Survey of lattice parameters a in crystals of space group Fd-3m that contain iridium

This table collects the lattice parameters a of 6 crystals of space group Fd-3m that contain iridium. The values come from PBE calculations carried out in VASP. The column of mean atomic mass derives from composition alone.

| crystal | a (Å) | mean atomic mass (u) |
|---|---|---|
| Ir | 7.216 | 192 |
| Nd2Ir2O7 | 10.412 | 71 |
| Hg2Ir2O7 | 10.351 | 82 |
| Ir3O4 | 8.858 | 92 |
| Ta3Fe2IrC | 11.483 | 123 |
| NiIr | 7.473 | 125 |

A higher mean atomic mass generally goes with a smaller lattice parameter a. Ta3Fe2IrC and Hg2Ir2O7 depart from this. Ta3Fe2IrC has the higher mean atomic mass (123 u against 82 u), yet its lattice parameter a is larger (11.483 Å against 10.351 Å). The largest lattice parameter a in the table belongs to Ta3Fe2IrC (11.483 Å), the smallest to Ir (7.216 Å).